# Crystals that contain hafnium and their minimum direct gaps

Listed here are 14 crystals that contain hafnium with their minimum direct gaps. The values come from calculations with LDA, run in FLEUR MaX-R8.1. All structures were first relaxed with PBEsol. Unlike the other columns, the mean atomic mass requires no calculation beyond the formula.

| crystal | minimum direct gap (eV) | mean atomic mass (u) |
|---|---|---|
| Li8HfO6 (R-3) | 5.636 | 22 |
| HfTi2O6 (I4/mmm) | 1.198 | 41 |
| Zr2HfTiO8 (C222) | 2.968 | 45 |
| Sr2HfTiO6 (P4/mmm) | 1.974 | 50 |
| ZrHf2GeO8 (C2/m) | 1.919 | 54 |
| ZrHfO4 (Pban) | 4.226 | 56 |
| ZrHfO4 (I4_1/a) | 4.170 | 56 |
| ZrHfO4 (R-3m) | 3.540 | 56 |
| HfTiSn2O6 (P4/mmm) | 1.109 | 56 |
| Hf2GeSnO8 (C2/m) | 2.026 | 56 |
| Ba2ZrHfO6 (P4/mmm) | 3.376 | 64 |
| BaSrHf2O6 (Fm-3m) | 3.586 | 68 |
| BaHfN2 (R3m) | 2.215 | 86 |
| HfC (zinc blende) | 0.197 | 95 |

In this set the minimum direct gap is largest for Li8HfO6 (5.636 eV) and smallest for HfC (0.197 eV). Sorting the table by mean atomic mass does not bring the minimum direct gaps into any clear order. Among the 4 crystals that contain titanium, the minimum direct gap averages 1.812 eV. The remaining crystals average 3.089 eV.